This table holds calculated values of net spin moments per atom for 10 crystals of space group P4/nmm. The calculations used PBEsol and were run in Quantum ESPRESSO 7.5. Unlike the other columns, the mean atomic mass comes from the formula and not from the calculations.

<table>
<tr><th>crystal</th><th>mean atomic mass (u)</th><th>net moment per atom (μB)</th></tr>
<tr><td>TiCrN2</td><td>32.0</td><td>0.57</td></tr>
<tr><td>KCoO2</td><td>32.5</td><td>0.00</td></tr>
<tr><td>MnAlSi</td><td>36.7</td><td>0.54</td></tr>
<tr><td>Mn2Al2SiGe</td><td>44.1</td><td>0.56</td></tr>
<tr><td>Sr2FeClO3</td><td>44.9</td><td>0.62</td></tr>
<tr><td>CrWS6</td><td>53.5</td><td>0.04</td></tr>
<tr><td>CaMnZn2</td><td>56.4</td><td>0.75</td></tr>
<tr><td>CrWSe6</td><td>88.7</td><td>0.09</td></tr>
<tr><td>CoNiPt</td><td>104.2</td><td>0.92</td></tr>
<tr><td>Pd2IrRuGe2</td><td>108.6</td><td>0.11</td></tr>
</table>

No crystal in the table exceeds the net spin moment per atom of CoNiPt, and none falls below that of KCoO2. The net spin moment per atom and the mean atomic mass show no clear relation in this table.